The table lists the density and volume per atom of 15 crystals that contain tantalum, calculated with MACE-MPA-0 in MACE 0.3.16. Unlike the other columns, the mean atomic mass follows directly from the formula.

```
crystal      structure  mean atomic mass (u)  density (g/cm³)  volume per atom (Å³)
Ta8N5           P4/mmm                   117            15.50                  12.5
LuSc2TaO7       C222_1                    51             7.02                  12.0
Ta2NbN3           Ima2                    83            12.10                  11.4
Mg2TaSb3O12       Cmm2                    44             6.23                  11.6
LiTaO3             R32                    47             6.25                  12.5
LiTa2AgS6         Cmmm                    67             5.37                  20.7
YTaO4             Pbcn                    56             7.06                  13.1
Ta3Cr5          P4/mmm                   100            11.71                  14.2
TaNbAl6           C2/m                    54             5.89                  15.3
Ta6NbC7           Immm                    90            13.36                  11.2
TaSbO5            Pmmm                    55             6.36                  14.3
TaNb3C2N2           Pm                    64             9.37                  11.3
TaNbAsP           Imm2                    95             9.55                  16.5
Ti7TaC4            R3m                    47             5.85                  13.3
YTaW2Mo2          Imm2                   138            12.43                  18.5
```

A higher mean atomic mass tends to go with a higher density. LiTa2AgS6 and LuSc2TaO7 go against this tendency: LiTa2AgS6 has the higher mean atomic mass (67 u against 51 u), yet its density is lower (5.37 g/cm³ against 7.02 g/cm³). The volume per atom explains the result. For LiTa2AgS6 it is 20.7 Å³, for LuSc2TaO7 only 12.0 Å³. This difference more than makes up for the heavier atoms of LiTa2AgS6, so LiTa2AgS6 has the lower density. Averaged over the 3 crystals that contain nitrogen, the density is 12.32 g/cm³. The remaining crystals average 8.09 g/cm³.